We ran PET-MAD-S 1.6 in UPET 0.3.1 on 15 crystals that contain hydrogen. What came out is the formation energy and mean nearest-neighbour distance you see in the table. The mean atomic mass isn't a calculated result. It follows straight from the formula.

\begin{tabular}{lrrrr}
\hline
crystal & structure & formation energy (eV/atom) & mean atomic mass (u) & mean nearest-neighbour distance (Å) \\
\hline
NaHF2 & R-3m & -2.3965 & 15.50 & 1.42 \\
AgHF2 & R-3m & -1.4017 & 36.72 & 1.47 \\
Sr2PH & P4/mmm & -0.9810 & 51.81 & 2.67 \\
BaSbH & R3m & -0.7688 & 86.70 & 2.16 \\
ZrHfH4 & R-3m & -0.5583 & 45.62 & 2.05 \\
CsAlH4 & Pnma & -0.2712 & 27.32 & 1.87 \\
TiV2H4 & I4\_1/a & -0.2660 & 21.97 & 1.81 \\
Cd2H3F & Pn-3m & -0.1953 & 41.14 & 2.25 \\
BaAlCuH6 & F-43m & -0.1690 & 25.99 & 1.92 \\
AlH3 & R-3c & -0.0293 & 7.50 & 1.71 \\
AlH3 & Cmcm & -0.0222 & 7.50 & 1.70 \\
CsNaGeH6 & F-43m & 0.0490 & 26.06 & 1.93 \\
MoH & P4\_2/mmc & 0.1970 & 48.48 & 1.82 \\
ScTl4AgH8 & Cmmm & 0.3249 & 69.89 & 2.08 \\
CdPbH4 & P4/mmm & 0.4746 & 53.94 & 2.24 \\
\hline
\end{tabular}

Put the mean nearest-neighbour distance next to the mean atomic mass. Mostly, when one goes up, so does the other. Here's an exception. The mean nearest-neighbour distance of Sr2PH, 2.67 Å, is larger than the 2.16 Å of BaSbH. Even so, the mean atomic mass of Sr2PH is lower: 51.81 u, where BaSbH has 86.70 u. Put TiV2H4 and AgHF2 side by side as well. Mean nearest-neighbour distance: 1.81 Å for TiV2H4, 1.47 Å for AgHF2. So TiV2H4 is the one with the larger mean nearest-neighbour distance. Mean atomic mass: 21.97 u for TiV2H4, 36.72 u for AgHF2. Here the mean atomic mass of TiV2H4 is the lower one. Which crystal has the largest mean nearest-neighbour distance? That's Sr2PH, at 2.67 Å. The smallest belongs to NaHF2, at 1.42 Å.